I ran r2SCAN calculations in VASP for 8 crystals that contain copper, and the table collects the resulting net spin moments per atom. The geometries were relaxed beforehand, using PBEsol. The mean atomic mass is not a result of the calculations. I read it off the formula.

```
crystal	mean atomic mass (u)	net moment per atom (μB)
Mn3CuN (Pm-3m)	48.47	2.0
Fe5Co6CuPt2 (P4mm)	77.61	1.9
ZnCo3NiCu3 (P-6m2)	61.44	0.7
CoNi2Cu3 (Cm)	61.16	0.4
CoNiCu4Ag2 (P4/mmm)	73.44	0.2
Na2CuO2 (P-3m1)	28.30	0.2
Al6Co2NiCuPt2 (Pmm2)	66.01	0.1
Cu2AgF3 (P-3m1)	48.66	0.1
```

I find Mn3CuN and Cu2AgF3 close in mean atomic mass (48.47 u and 48.66 u) but well apart in net spin moment per atom (2.0 μB and 0.1 μB). The mean atomic mass tells me little about the net spin moment per atom here. The two do not seem to be related in any clear way. Averaging the net spin moment per atom gives 0.3 μB for the 4 crystals that contain nickel and 1.1 μB for all the others.